The following table gives calculated work function and density of states near the Fermi level for 11 films with (11-20) faces. The calculations used LDA and were carried out with CP2K. All calculations start from structures previously relaxed with PBEsol.

```
crystal         crystal structure    film  work function (eV)  DOS within 0.2 eV of the Fermi level (states/eV per atom)
YSc(11-20)                WC type   5.2 Å                3.15                                                       2.17
Ti2Sn(11-20)             P6_3/mmc   9.4 Å                4.54                                                       0.95
Zr2InC(11-20)            P6_3/mmc   8.3 Å                3.39                                                       0.81
AlNi(11-20)                  P3m1   8.2 Å                4.37                                                       0.73
CdPb(11-20)                  R-3m  10.1 Å                4.12                                                       0.53
Ti2VCN2(11-20)               P3m1   7.4 Å                3.84                                                       0.51
Al6Ni(11-20)                 R-3m   7.0 Å                4.17                                                       0.44
AlCu(11-20)               WC type   8.3 Å                4.25                                                       0.36
Si7Pb(11-20)                  R3m   3.9 Å                4.63                                                       0.33
Si5Ge4C(11-20)                R3m   7.5 Å                4.82                                                       0.25
AlBSbN(11-20)                 R3m   5.1 Å                4.58                                                       0.23
```

Of the crystals listed, Si5Ge4C(11-20) has the largest work function (4.82 eV) and YSc(11-20) the smallest (3.15 eV). Crystals with a higher density of states near the Fermi level tend to have a smaller work function, although the relation is not strict. One case that departs from this is Ti2Sn(11-20), whose density of states near the Fermi level of 0.95 states/eV per atom exceeds the 0.51 states/eV per atom of Ti2VCN2(11-20), while its work function of 4.54 eV is larger than the 3.84 eV of Ti2VCN2(11-20).